# Computed lattice parameter a and band gap for a set of crystals of space group Pmmm

For 6 crystals of space group Pmmm, the lattice parameter a and band gap were calculated with PBEsol+D3(BJ) using SIESTA, and the results are given below. Measured band gaps are usually larger than those calculated with PBEsol+D3(BJ).

| crystal | a (Å) | band gap (eV) |
|---|---|---|
| NaMgHBr2 | 3.6698 | 3.79 |
| NaZnHBr2 | 3.4862 | 1.56 |
| NaCdHBr2 | 3.6464 | 1.46 |
| SnSiO4 | 2.9830 | 1.39 |
| SiGeSn2O8 | 3.0429 | 0.64 |
| GeSnO4 | 3.0989 | 0.26 |

The lattice parameter a ranges from 2.9830 Å for SnSiO4 to 3.6698 Å for NaMgHBr2. In general, a larger lattice parameter a goes with a larger band gap in this table, although the relation does not hold for every pair. Against this tendency, the band gap of GeSnO4 (0.26 eV) is smaller than that of SnSiO4 (1.39 eV), even though the lattice parameter a of GeSnO4 (3.0989 Å) is larger than that of SnSiO4 (2.9830 Å). Of the crystals listed, 3 contain bromine. Their mean lattice parameter a is 3.6008 Å, against 3.0416 Å for the remaining entries. The lattice parameter a of NaMgHBr2 is 3.6698 Å and that of NaCdHBr2 is 3.6464 Å, so the two are close in this respect. Their band gap, however, is 3.79 eV and 1.46 eV respectively.